# Computed minimum direct gaps of crystals of four elements

The minimum direct gaps in the following table were computed in GPAW 26.7.0 with LDA, for 16 crystals of four elements. These values were computed on structures that had already been relaxed with r2SCAN. The mean atomic mass needs no calculation of this kind, since it follows from the formula of each crystal.

| crystal | minimum direct gap (eV) | mean atomic mass (u) |
|---|---|---|
| Sr2HfTiO6 (Pmm2) | 2.57 | 49.8 |
| BaMgSO (Cmcm) | 2.48 | 52.4 |
| ZrHf2TiO8 (I-42m) | 3.43 | 52.0 |
| ScAl3Ga4N8 (Pm) | 2.86 | 32.3 |
| Li2TaNbO6 (C2) | 3.75 | 38.4 |
| AlGa2AsP2 (C222_1) | 1.37 | 50.5 |
| YScIn2N4 (Cm) | 1.21 | 52.4 |
| Al2GaAsP2 (Imm2) | 1.51 | 43.4 |
| Sr2ZrPbO6 (Fm-3m) | 2.71 | 57.0 |
| Ga2InAsP2 (Cm) | 0.66 | 65.2 |
| Al2GaInSb4 (Cm) | 0.21 | 90.7 |
| NaSn2BiO6 (P4/mmm) | 2.74 | 56.5 |
| BaSrZr2O6 (P4/mmm) | 3.42 | 50.3 |
| Mg2SiGeO6 (Cm) | 3.73 | 24.5 |
| AlGaSbP (P3m1) | 0.20 | 62.4 |
| ScAl2GaN4 (Pm) | 3.41 | 28.1 |

As a rule, a higher mean atomic mass goes with a smaller minimum direct gap in this table, with some exceptions. This does not hold for ZrHf2TiO8 and Al2GaAsP2. Although ZrHf2TiO8 has a higher mean atomic mass, 52.0 u against 43.4 u, its minimum direct gap of 3.43 eV is larger than the 1.51 eV of Al2GaAsP2. Li2TaNbO6 has the largest minimum direct gap in the table, 3.75 eV, and AlGaSbP the smallest, 0.20 eV.